Calculated volume per atom, density and band gap of crystals of space group P2_1/c

Given: the volume per atom, density and band gap of 8 crystals of space group P2_1/c, as calculated with r2SCAN in the unnamed plane-wave code. The mean atomic mass follows directly from the formula and is not a calculated value.

| crystal | volume per atom (Å³) | density (g/cm³) | mean atomic mass (u) | band gap (eV) |
|---|---|---|---|---|
| Ca2GeO4 | 14.25 | 3.6 | 31.0 | 4.692 |
| TiSiO4 | 9.03 | 4.3 | 23.3 | 1.911 |
| HgP4 | 21.73 | 5.0 | 64.9 | 0.826 |
| FeAsS | 14.22 | 6.3 | 54.3 | 0.825 |
| CdP4 | 20.69 | 3.8 | 47.3 | 0.614 |
| ZnP4 | 18.38 | 3.4 | 37.9 | 0.290 |
| IrWO4 | 11.05 | 11.0 | 73.3 | 0.000 |
| Al4RuOs | 13.90 | 7.9 | 66.5 | 0.000 |

The density ranges from 3.4 g/cm³ for ZnP4 to 11.0 g/cm³ for IrWO4. Where the density is higher, the mean atomic mass tends to be higher as well. TiSiO4 and ZnP4 go against it. Although the density of TiSiO4 (4.3 g/cm³) is higher than that of ZnP4 (3.4 g/cm³), its mean atomic mass (23.3 u) is lower than the 37.9 u of ZnP4. Why is ZnP4 less dense than TiSiO4 despite its heavier atoms? Each atom takes up more room, 18.38 Å³ against 9.03 Å³, and density is mean atomic mass divided by volume per atom.